The table below lists the Young's modulus, longitudinal speed of sound and Grüneisen parameter of 14 crystals that contain hydrogen, which we calculate with PET-OMAD-S in UPET.

```
crystal	structure	Young's modulus (GPa)	longitudinal speed of sound (km/s)	Grüneisen parameter at 300 K
Na4HF3	Pm-3m	71	5.66	1.69
SrHCl	P4/nmm	62	4.51	1.67
KHF2	I4/mcm	36	4.37	1.66
Sr3Ga3SiGe2H3	R3	84	4.43	1.52
Sr3Ga3Si2GeH3	R3	89	4.66	1.50
K2HF	P4/mmm	34	4.38	1.39
BaSr2Al3Si3H3	R3	92	5.42	1.31
Na2HF	P4/mmm	62	5.59	1.30
Hf3TiH8	I4/mmm	54	4.00	1.28
CaH2	Pnma	78	6.65	1.23
BaH2	fluorite	48	3.87	1.14
LuTiH4	P4/mmm	147	4.92	1.11
SrH2	fluorite	56	4.65	1.11
BaH2	Pnma	38	3.36	1.05
```

In most cases, a higher Young's modulus goes together with a higher longitudinal speed of sound. The tendency does not hold for LuTiH4 and CaH2. With 147 GPa against 78 GPa, LuTiH4 has the higher Young's modulus, yet its longitudinal speed of sound (4.92 km/s) is lower than that of CaH2 (6.65 km/s). The longitudinal speed of sound ranges from 3.36 km/s for BaH2 (Pnma) to 6.65 km/s for CaH2.